Calculations with SIESTA at the PBE level yielded the ionisation energy and band gap reported below for 9 sheets that contain sulfur. The crystal structures used in these calculations had previously been relaxed at the PBE+D3(BJ) level.

```
crystal             form  ionisation energy (eV)  band gap (eV)
Re2WMo2S10  single layer                     4.6           0.32
MnS2        single layer                     5.7           0.72
PtS2            2 layers                     5.6           0.79
HfSn2S6     single layer                     6.8           0.94
ZrHf2S6     single layer                     6.4           1.13
MoS2            2 layers                     5.3           1.23
PtSnS4      single layer                     6.1           1.23
W2MoSe2S4   single layer                     5.6           1.78
WMoS4       single layer                     5.9           1.82
```

The band gap ranges from 0.32 eV for Re2WMo2S10 to 1.82 eV for WMoS4. In this set of crystals, knowing the band gap gives little indication of the ionisation energy.